What follows are the calculated densities of states near the Fermi level of 7 crystals of space group Pmm2. The method was WC, and the program was SIESTA. The atomic positions and cells come from an earlier relaxation with r2SCAN. The mean atomic mass comes from the formula alone, not from the calculations.

```
crystal     DOS within 0.2 eV of the Fermi level (states/eV per atom)  mean atomic mass (u)
Ti2TaMoSi4                                                      0.504                    61
Ti2VMoSi4                                                       0.575                    44
Cu2AgPt                                                         0.353                   108
Zr2HfTiSi4                                                      0.439                    65
HfTi2VSi4                                                       0.555                    55
ZrNbV2Si4                                                       0.696                    50
Ti2NbMoSi4                                                      0.555                    50
```

The density of states near the Fermi level and the mean atomic mass mostly pull in opposite directions. A higher density of states near the Fermi level usually comes with a lower mean atomic mass. ZrNbV2Si4 and Ti2VMoSi4 go against this tendency. ZrNbV2Si4 has the higher density of states near the Fermi level, 0.696 states/eV per atom against 0.575 states/eV per atom. Yet its mean atomic mass is higher, 50 u against 44 u.

Not all of these crystals are known to be makeable. Calculations of this kind cannot settle that, and some exist only on paper.